# Crystals that contain zinc and their calculated band gaps

For 19 crystals that contain zinc, the table gives the band gaps as obtained from rSCAN calculations carried out with VASP 6.6.1. The crystal structures used here had been relaxed beforehand with r2SCAN. The mean atomic mass in the table is not a result of the calculations but follows directly from the chemical formula.

```
crystal       structure  mean atomic mass (u)  band gap (eV)
K6ZnCdH10         I-42m                  23.5           4.01
Mg5Zn2O7           Immm                  26.0           3.30
MgZn3O4              Pc                  35.6           1.86
MgZnCdO3             Cm                  41.7           1.45
Mg2ZnCdS4          P3m1                  44.3           2.50
Mg3Zn2Cd3S8          Pm                  49.8           2.40
LiZn3          P6_3/mmc                  50.8           0.00
ScZn2Se3F         P-6m2                  61.7           1.33
SrTiZnNi2          Amm2                  63.7           0.00
NaZnSb           P4/nmm                  70.0           0.00
Ba2ZnN2          I4/mmm                  73.6           0.73
Zn2Cd2TeSe2S         P2                  84.1           1.06
MgZnTe2            R-3m                  86.2           0.00
ZnPbSe2          P4/mmm                 107.6           0.00
ZnCdTe2          Pmn2_1                 108.2           1.32
ZnCdTe2            R-3m                 108.2           0.00
Zn2HgTe2Se         P3m1                 110.9           0.45
Zn3Hg3Te5O         P3m1                 121.0           0.00
ZnHg8Te6S3         P31m                 140.7           0.00
```

As a rule, though not always, a crystal with a larger band gap has a lower mean atomic mass. ZnCdTe2 (Pmn2_1) and LiZn3 go against this trend. ZnCdTe2 (Pmn2_1) has the larger band gap of the two (1.32 eV against 0.00 eV), yet its mean atomic mass, 108.2 u, is higher than that of LiZn3, 50.8 u. One more exception involves Zn2HgTe2Se and SrTiZnNi2. If we compare the two, the band gap of Zn2HgTe2Se is larger, 0.45 eV against 0.00 eV. Its mean atomic mass, however, is higher: 110.9 u for Zn2HgTe2Se and 63.7 u for SrTiZnNi2.